Listed are 6 crystals of two elements together with their maximum atomic spin moment and band gap. The numbers come from calculations with PBE+D3(BJ), run in VASP.

| crystal | structure | max. spin moment of an atom (μB) | band gap (eV) |
|---|---|---|---|
| TiCl3 | P6_3/mcm | 0.14 | 0.000 |
| TiBr3 | P6_3/mcm | 0.22 | 0.000 |
| RuS2 | CdI2 type | 0.35 | 0.000 |
| NiCl2 | R-3m | 1.44 | 1.003 |
| MnO2 | Pnma | 2.79 | 0.650 |
| CrI2 | P2_1 | 3.62 | 0.207 |

Looking down the table, you will see that a larger maximum atomic spin moment mostly comes with a larger band gap, although not in every case. NiCl2 runs against this trend. Its band gap is larger than that of CrI2 (1.003 eV against 0.207 eV), yet its maximum atomic spin moment is smaller (1.44 μB against 3.62 μB).